For 7 crystals of space group P6/mmm, the density of states near the Fermi level, mean nearest-neighbour distance and Fermi velocity were calculated with r2SCAN+D3(BJ), using the unnamed code, and are collected in the table that follows.

```json
[
  {"crystal": "ScC2", "DOS within 0.2 eV of the Fermi level (states/eV per atom)": 0.32, "mean nearest-neighbour distance (Å)": 1.88, "mean Fermi velocity (×10⁵ m/s)": 6.840},
  {"crystal": "NbB2", "DOS within 0.2 eV of the Fermi level (states/eV per atom)": 0.32, "mean nearest-neighbour distance (Å)": 2.00, "mean Fermi velocity (×10⁵ m/s)": 8.709},
  {"crystal": "NbC2", "DOS within 0.2 eV of the Fermi level (states/eV per atom)": 0.43, "mean nearest-neighbour distance (Å)": 2.02, "mean Fermi velocity (×10⁵ m/s)": 8.493},
  {"crystal": "ScB2", "DOS within 0.2 eV of the Fermi level (states/eV per atom)": 0.28, "mean nearest-neighbour distance (Å)": 2.04, "mean Fermi velocity (×10⁵ m/s)": 6.347},
  {"crystal": "ScP2", "DOS within 0.2 eV of the Fermi level (states/eV per atom)": 0.43, "mean nearest-neighbour distance (Å)": 2.51, "mean Fermi velocity (×10⁵ m/s)": 8.797},
  {"crystal": "NbP2", "DOS within 0.2 eV of the Fermi level (states/eV per atom)": 0.64, "mean nearest-neighbour distance (Å)": 2.52, "mean Fermi velocity (×10⁵ m/s)": 6.884},
  {"crystal": "NbAl2", "DOS within 0.2 eV of the Fermi level (states/eV per atom)": 0.58, "mean nearest-neighbour distance (Å)": 2.64, "mean Fermi velocity (×10⁵ m/s)": 4.433}
]
```

Among these crystals, NbAl2 has the largest mean nearest-neighbour distance and ScC2 the smallest. A higher density of states near the Fermi level is generally accompanied by a larger mean nearest-neighbour distance in this table. The tendency does not hold in every case. Compare ScC2 and ScB2: the former has the higher density of states near the Fermi level (0.32 states/eV per atom against 0.28 states/eV per atom), but its mean nearest-neighbour distance is smaller (1.88 Å against 2.04 Å).